## Computed volume per atom and density of crystals that contain tungsten

Calculations with MACE-MPA-0+D3(BJ) in MACE 0.3.16 were carried out for 13 crystals that contain tungsten. The table lists the resulting volume per atom and density. Unlike the other columns, the mean atomic mass came directly from the composition.

```
crystal,structure,mean atomic mass (u),volume per atom (Å³),density (g/cm³)
W4Se3S5,Pm,94.4,18.9,8.31
WMoSe3S,Cm,91.5,19.7,7.71
WMoSe3S,Pm,91.5,20.0,7.59
WTeS,Pm,114.5,20.6,9.21
HfWN2O2,C2/m,70.4,14.2,8.22
CsNbWO6,Imma,56.2,16.1,5.81
WSeS,Imm2,98.3,19.3,8.45
W2Se3S,C2/m,106.1,19.9,8.83
W2SeS3,Pmc2_1,90.5,18.5,8.13
WSeS,Cm,98.3,19.0,8.58
WMoTe2Se2,P-6m2,115.5,22.4,8.57
W3MoSeS7,P3m1,79.2,18.2,7.23
W2Se3S,Pmn2_1,106.1,20.1,8.76
```

As a rule, where the mean atomic mass was higher, the volume per atom was larger too. The trend did not hold for WSeS (Imm2) compared with WMoSe3S (Pm). Although WSeS (Imm2) had the higher mean atomic mass (98.3 u versus 91.5 u), its volume per atom (19.3 Å³) was smaller than that of WMoSe3S (Pm) (20.0 Å³).